Computed Fermi velocity and density of states near the Fermi level for a set of crystals that contain silver

Calculations with WC in SIESTA 5.4.2 give the Fermi velocity and density of states near the Fermi level of the 15 crystals that contain silver listed below. The structures used here come from an earlier relaxation with PBEsol. The mean atomic mass in the table follows from the formula alone and needs no calculation.

```
crystal  structure  mean Fermi velocity (×10⁵ m/s)  DOS within 0.2 eV of the Fermi level (states/eV per atom)  mean atomic mass (u)
Cu2Ag         Immm                           10.91                                                        0.3                 78.32
MnAg2Sn    Heusler                            7.47                                                        0.3                 97.35
AlAg       WC type                            9.95                                                        0.2                 67.43
Al3Ag       I4/mmm                           13.40                                                        0.3                 47.20
InCu2Ag      F-43m                           13.02                                                        0.3                 87.45
InAgAu2      F-43m                           13.31                                                        0.3                154.16
Li2Ag       P6/mmm                            8.00                                                        0.3                 40.58
InNi2Ag      F-43m                            5.51                                                        0.6                 85.02
AlAg          R-3m                           10.34                                                        0.3                 67.43
Co3Ag        P-6m2                            2.86                                                        1.0                 71.17
AgAu2         Immm                           12.64                                                        0.3                167.27
Co2AgPd       P2/m                            2.82                                                        1.2                 83.04
ScAg     CsCl type                            4.43                                                        0.8                 76.41
AgRu2W     Heusler                            3.31                                                        0.9                123.46
Co2Ag       P4/mmm                            2.25                                                        1.8                 75.25
```

As a rule, though not without exceptions, a higher density of states near the Fermi level goes with a lower Fermi velocity in this table. The tendency does not hold for Al3Ag and AlAg (WC type). The density of states near the Fermi level of Al3Ag is higher (0.3 states/eV per atom against 0.2 states/eV per atom), but its Fermi velocity is higher (13.40 ×10⁵ m/s against 9.95 ×10⁵ m/s).